# Minimum direct gaps for a set of crystals that contain lanthanum

The table lists the minimum direct gaps of 11 crystals that contain lanthanum, calculated with LDA in CP2K 2026.2. The geometries used here had been relaxed with PBE. No calculation is involved in the mean atomic mass, which is determined by the formula.

| crystal | mean atomic mass (u) | minimum direct gap (eV) |
|---|---|---|
| La2O3 (Ia-3) | 65.2 | 3.528 |
| La3YO6 (R-3) | 60.2 | 3.791 |
| CaLaTlMoO6 (F-43m) | 57.5 | 1.975 |
| LaYO3 (P2_1/m) | 55.2 | 3.996 |
| LaYO3 (P-3m1) | 55.2 | 3.765 |
| La2MgO4 (I4/mmm) | 52.3 | 2.465 |
| LaGaO3 (Pnma) | 51.3 | 3.226 |
| LaScO3 (Pnma) | 46.4 | 4.013 |
| LaAl2SbO6 (R32) | 41.1 | 1.644 |
| LaYAl2O6 (R32) | 37.8 | 4.549 |
| KLaTi2O6 (I-42m) | 37.0 | 1.763 |

Of the crystals listed, LaYAl2O6 has the largest minimum direct gap (4.549 eV) and LaAl2SbO6 the smallest minimum direct gap (1.644 eV). No consistent relation between the minimum direct gap and the mean atomic mass is apparent here. Crystals that contain yttrium, 4 in number, average a minimum direct gap of 4.025 eV. The rest average 2.659 eV.